The table below collects the ionisation energy, minimum direct gap and electron affinity of 7 films with (11-20) faces that contain antimony, all of which were calculated with LDA in GPAW 26.7.0. The geometries were not relaxed anew here, but taken from an earlier relaxation with PBEsol.

```
crystal	crystal structure	film	ionisation energy (eV)	minimum direct gap (eV)	electron affinity (eV)
AlGaSbAs(11-20)	–	8 Å, Sb at the surface	4.770	0.9	4.332
GaIn2Sb3(11-20)	P3m1	4.5 Å	4.869	1.3	3.819
AlGaInSb3(11-20)	P3m1	8.9 Å	4.884	1.0	4.196
GaAlSb2(11-20)	R3m	4.3 Å	4.996	1.4	3.798
GaInSbP(11-20)	P3m1	4.2 Å	5.294	1.4	3.951
Al2SbAs(11-20)	P3m1	8.4 Å	5.353	1.3	4.085
AlGaSbP(11-20)	P3m1	4.1 Å	5.648	1.6	4.116
```

- Within this set, AlGaSbP(11-20) has the largest minimum direct gap, at 1.6 eV, whereas AlGaSbAs(11-20) has the smallest minimum direct gap, at 0.9 eV.
- Looking across the table, the minimum direct gap is mostly larger where the ionisation energy is higher, even if this does not hold for every pair of crystals.
- An exception can be seen in Al2SbAs(11-20) compared with GaAlSb2(11-20), since Al2SbAs(11-20) has a higher ionisation energy (5.353 eV as opposed to 4.996 eV) but a smaller minimum direct gap (1.3 eV as opposed to 1.4 eV).
- GaIn2Sb3(11-20) and AlGaInSb3(11-20) share almost the same ionisation energy (4.869 eV as against 4.884 eV), and yet the minimum direct gap of GaIn2Sb3(11-20), 1.3 eV, stands clearly apart from the 1.0 eV of AlGaInSb3(11-20).